For 8 crystals of three elements, we calculated the minimum direct gap and effective electron mass with WC, using FLEUR, and the results are collected in the table below. Before these calculations, the structures had been relaxed with HSE06. The mean atomic mass is included for reference and is obtained from the formula alone, not from the calculations.

| crystal | structure | minimum direct gap (eV) | mean atomic mass (u) | electron mass (mₑ) |
|---|---|---|---|---|
| Cs2PtCl6 | Fm-3m | 2.123 | 74.84 | 1.012 |
| HgPbS2 | P-4m2 | 0.931 | 117.98 | 0.268 |
| ScInS2 | P6_3/mmc | 1.375 | 55.97 | 0.409 |
| Ca2GeO4 | I4/mmm | 3.797 | 30.97 | 0.423 |
| ScAlO3 | R-3c | 3.992 | 23.99 | 2.290 |
| AuIrS2 | R-3m | 1.334 | 113.33 | 0.377 |
| SrMgO2 | P4/mmm | 1.972 | 35.98 | 0.272 |
| KGaO2 | R-3m | 3.366 | 35.20 | 0.319 |

Among these crystals, ScAlO3 has the largest effective electron mass at 2.290 mₑ, while HgPbS2 has the smallest at 0.268 mₑ. In general, the effective electron mass is larger where the minimum direct gap is larger, although the trend is not strict. The trend does not hold for SrMgO2 and AuIrS2. Although the minimum direct gap of SrMgO2, 1.972 eV, is larger than that of AuIrS2, 1.334 eV, its effective electron mass is smaller, at 0.272 mₑ against 0.377 mₑ.